## Calculated change in volume per atom and distance to the site's neighbours of point defects in crystals that contain indium

Please find below the change in volume per atom and distance to the site's neighbours of 15 point defects in crystals that contain indium, which I calculated with r2SCAN in the unnamed code.

```
crystal      crystal structure                      defect  change in volume (%)  mean distance to neighbours (Å)
In4Ag3Sb                    Pm                    16.7% Pb                  4.32                             3.17
GaInO3                      Cm   F-doped, cell of 30 atoms                  3.54                             2.03
In3Au2Sn                  R-3m                      25% Cd                  3.32                             2.98
AlGa2InO6                   R3  Hg-doped, cell of 40 atoms                  3.08                             2.23
Ga3InAs4                 P-43m  Sn-doped, cell of 32 atoms                  2.52                             2.66
In2O3                     Pbcn   F-doped, cell of 40 atoms                  1.47                             2.34
AlInAs2                  I-42d                      10% Pb                  1.20                             2.79
In4CuAg3Te8                P-4  Tl-doped, cell of 32 atoms                  0.47                             2.90
In5CuSe8                 F-43m  Cd-doped, cell of 28 atoms                 −0.13                             2.79
InSn                 CsCl type  Ge-doped, cell of 32 atoms                 −0.50                             2.97
InN                   wurtzite                    4.17% Mn                 −1.02                             1.98
InAgSe2                  I-42d  Ga-doped, cell of 40 atoms                 −1.20                             2.43
GaIn2Sb3                  Imm2  As-doped, cell of 30 atoms                 −1.20                             2.61
InSb                  wurtzite  Ge-doped, cell of 36 atoms                 −1.30                             2.64
In2SnTe                  I-42d   P-doped, cell of 32 atoms                 −1.61                             2.63
```

Across these crystals, the distance to the site's neighbours and the change in volume per atom vary without any clear relation to each other. Although the distance to the site's neighbours of Sn-doped Ga3InAs4 and that of P-doped In2SnTe are almost equal, at 2.66 Å and 2.63 Å, their change in volume per atom differs clearly: 2.52 % against −1.61 %. Taking separately the 3 crystals that contain oxygen, I find a mean distance to the site's neighbours of 2.20 Å, compared with 2.71 Å for the other crystals. In the table, In4Ag3Sb with 16.7% Pb has the largest distance to the site's neighbours and InN with 4.17% Mn the smallest distance to the site's neighbours, with values of 3.17 Å and 1.98 Å respectively.